# Crystals of space group C2/m compared by bulk modulus, maximum zone-centre phonon frequency without LO shift and mean nearest-neighbour distance

The table below gathers 9 crystals of space group C2/m and gives their bulk modulus, maximum zone-centre phonon frequency without LO shift and mean nearest-neighbour distance, all calculated with PET-OMAD-S in UPET.

| crystal | bulk modulus (GPa) | max. phonon at Γ, no LO shift (cm⁻¹) | mean nearest-neighbour distance (Å) |
|---|---|---|---|
| Zr2Hf5C7 | 224 | 656.6 | 2.3060 |
| Cu6Pt | 165 | 242.4 | 2.5009 |
| YAl2InN4 | 195 | 644.2 | 2.1180 |
| Ca6AlAu | 23 | 239.2 | 3.0817 |
| ZrMo5N6 | 322 | 617.3 | 2.1476 |
| YScAl2N4 | 192 | 667.4 | 2.1073 |
| Y2Sc2InN5 | 171 | 586.5 | 2.2748 |
| BaSrPd4Sb4 | 72 | 189.8 | 2.7774 |
| CaLi4LaGe4 | 41 | 360.3 | 2.6596 |

In most cases, the crystals with the larger mean nearest-neighbour distance turn out to be the ones with the lower bulk modulus. Zr2Hf5C7 and YScAl2N4 go against the tendency: Zr2Hf5C7 has the larger mean nearest-neighbour distance of the two (2.3060 Å against 2.1073 Å), while its bulk modulus is higher (224 GPa against 192 GPa). Taken as a group, the 4 crystals that contain nitrogen reach an average bulk modulus of 220 GPa, whereas the rest average 105 GPa.